### Change in volume per atom and density of states near the Fermi level computed for point defects in crystals that contain copper

For 12 point defects in crystals that contain copper, the change in volume per atom and density of states near the Fermi level given below were obtained from LDA calculations performed with VASP.

```json
[
  {"crystal": "Al5Cu2", "crystal structure": "P-1", "defect": "Sn-doped, cell of 35 atoms", "change in volume (%)": 1.909, "DOS within 0.4 eV of the Fermi level (states/eV per atom)": 0.33},
  {"crystal": "Al4CuRu", "crystal structure": "R-3m", "defect": "6.25% Zn", "change in volume (%)": -0.239, "DOS within 0.4 eV of the Fermi level (states/eV per atom)": 0.39},
  {"crystal": "CuO", "crystal structure": "P4_2/mmc", "defect": "25% N", "change in volume (%)": -1.259, "DOS within 0.4 eV of the Fermi level (states/eV per atom)": 0.45},
  {"crystal": "Al4CuPt", "crystal structure": "I422", "defect": "Cd-doped, cell of 24 atoms", "change in volume (%)": 1.232, "DOS within 0.4 eV of the Fermi level (states/eV per atom)": 0.36},
  {"crystal": "CuS", "crystal structure": "Cmcm", "defect": "5.56% P", "change in volume (%)": 0.149, "DOS within 0.4 eV of the Fermi level (states/eV per atom)": 0.34},
  {"crystal": "Cu7Pd", "crystal structure": "Pmmm", "defect": "7.14% Cd", "change in volume (%)": 3.937, "DOS within 0.4 eV of the Fermi level (states/eV per atom)": 0.30},
  {"crystal": "CuAu2Sn3", "crystal structure": "Cmc2_1", "defect": "16.7% As", "change in volume (%)": -1.964, "DOS within 0.4 eV of the Fermi level (states/eV per atom)": 0.36},
  {"crystal": "KCuF3", "crystal structure": "cubic perovskite", "defect": "25% Au", "change in volume (%)": 8.183, "DOS within 0.4 eV of the Fermi level (states/eV per atom)": 0.28},
  {"crystal": "CuPt", "crystal structure": "P3m1", "defect": "16.7% Co", "change in volume (%)": -0.398, "DOS within 0.4 eV of the Fermi level (states/eV per atom)": 0.74},
  {"crystal": "Al2Cu", "crystal structure": "I4/mcm", "defect": "Ni-doped, cell of 24 atoms", "change in volume (%)": -0.803, "DOS within 0.4 eV of the Fermi level (states/eV per atom)": 0.36},
  {"crystal": "Cu2RhMo", "crystal structure": "P-6m2", "defect": "25% Mn", "change in volume (%)": -2.683, "DOS within 0.4 eV of the Fermi level (states/eV per atom)": 0.87},
  {"crystal": "Ni2Cu2N", "crystal structure": "P4/mmm", "defect": "25% Al", "change in volume (%)": 1.891, "DOS within 0.4 eV of the Fermi level (states/eV per atom)": 0.45}
]
```

The density of states near the Fermi level tends to be lower where the change in volume per atom is larger, although the trend is not strict. Not all crystals follow this pattern. The change in volume per atom is larger for Ni2Cu2N with 25% Al (1.891 %) than for CuAu2Sn3 with 16.7% As (-1.964 %), whereas the density of states near the Fermi level of Ni2Cu2N with 25% Al (0.45 states/eV per atom) is higher than that of CuAu2Sn3 with 16.7% As (0.36 states/eV per atom). Al4CuRu with 6.25% Zn and Ni-doped Al2Cu likewise do not follow the tendency. With -0.239 %, the change in volume per atom of Al4CuRu with 6.25% Zn is larger than the -0.803 % of Ni-doped Al2Cu, but its density of states near the Fermi level (0.39 states/eV per atom) is higher than that of Ni-doped Al2Cu (0.36 states/eV per atom). The largest change in volume per atom in the table is that of KCuF3 with 25% Au, at 8.183 %, whereas Cu2RhMo with 25% Mn, at -2.683 %, has the smallest.